## Summary of ionisation energy and electron affinity for films with (11-20) faces

For 8 films with (11-20) faces we calculated the ionisation energy and electron affinity with LDA in VASP 6.6.1. The values are set out in the following table. The crystal structures were relaxed beforehand with PBE.

| crystal | crystal structure | film | ionisation energy (eV) | electron affinity (eV) |
|---|---|---|---|---|
| SrMg2N2(11-20) | P-3m1 | 5.5 Å | 3.6 | 3.48 |
| CaMg2Bi2(11-20) | – | 10 Å, Bi at the surface | 4.4 | 3.77 |
| LiBC(11-20) | P6_3/mmc | 6.9 Å | 4.7 | 3.70 |
| Si2Sn(11-20) | P-3m1 | 8.3 Å, H-capped | 4.8 | 3.69 |
| GaAlAs2(11-20) | R3m | 8.1 Å | 5.4 | 4.33 |
| ZnSiN2(11-20) | P3m1 | 7.7 Å | 5.6 | 4.51 |
| MgCdTe2(11-20) | R3m | 9.3 Å | 5.8 | 4.05 |
| LiGaSe2(11-20) | R3m | 6.1 Å | 6.0 | 4.72 |

Of the crystals listed, LiGaSe2(11-20) has the largest electron affinity (4.72 eV) and SrMg2N2(11-20) the smallest (3.48 eV). Crystals whose ionisation energy is higher mostly show a larger electron affinity as well.

This does not hold for every pair. Si2Sn(11-20) has the higher ionisation energy (4.8 eV against 4.4 eV for CaMg2Bi2(11-20)), yet its electron affinity is smaller: 3.69 eV against 3.77 eV. For the 3 entries that contain magnesium, the mean electron affinity is 3.77 eV. The remaining entries have a mean of 4.19 eV.